**Values of formation energy and density in a set of crystals of space group P4/mmm that contain oxygen**

Below are PBE values of formation energy and density for 10 crystals of space group P4/mmm that contain oxygen, all calculated with CP2K 2026.2.

```
crystal,formation energy (eV/atom),density (g/cm³)
ScAlIn2O6,-1.7530,5.56
TaPb2BiO6,-1.5228,9.44
SrZrSeO2,-2.5426,4.95
LuYSc2O6,-2.9986,5.82
SrCaTi2O6,-3.1054,4.40
BaCaSn2O6,-1.9798,5.91
Bi4TeSO4,-0.8709,8.82
Sr2TiBiO6,-2.3410,5.95
CsGaTc2O6,-1.2940,5.98
Sr2TiNbO6,-3.0050,5.27
```

SrCaTi2O6 sits at the bottom of the formation energy range with -3.1054 eV/atom, and Bi4TeSO4 at the top with -0.8709 eV/atom. A higher density mostly goes with a higher formation energy, though not in every case. Compared with ScAlIn2O6, Sr2TiBiO6 has a higher density (5.95 g/cm³ versus 5.56 g/cm³) and yet a lower formation energy (-2.3410 eV/atom versus -1.7530 eV/atom).

PBE typically overestimates volumes by a small amount, so the densities are slightly underestimated.